Crystals of space group P-3m1, calculated density and volume per atom

For 9 crystals of space group P-3m1 we have calculated the density and volume per atom with PBE, and the runs were done in CP2K. The results are tabulated below.

<table>
<tr><th>crystal</th><th>density (g/cm³)</th><th>volume per atom (Å³)</th></tr>
<tr><td>MnCdSe2</td><td>6.04</td><td>22.4</td></tr>
<tr><td>Zr2Nb4C3</td><td>7.23</td><td>15.1</td></tr>
<tr><td>PtIr</td><td>21.27</td><td>15.1</td></tr>
<tr><td>Ni5Te8</td><td>7.44</td><td>22.6</td></tr>
<tr><td>Nb8CN7</td><td>8.22</td><td>10.8</td></tr>
<tr><td>CaAl2Ge2</td><td>3.60</td><td>22.1</td></tr>
<tr><td>WMo3N4</td><td>10.86</td><td>10.1</td></tr>
<tr><td>NbBiTe2</td><td>7.86</td><td>29.4</td></tr>
<tr><td>CaMg2N2</td><td>2.83</td><td>13.7</td></tr>
</table>

Volume per atom runs from 10.1 Å³ for WMo3N4 up to 29.4 Å³ for NbBiTe2. As far as this table goes, knowing the volume per atom of a crystal tells one little about its density. Dividing the mean atomic mass in u by the volume per atom in Å³ and multiplying by 1.6605 gives the density in g/cm³. Mean volume per atom: 11.5 Å³ for the 3 crystals that contain nitrogen, 21.1 Å³ for all the others.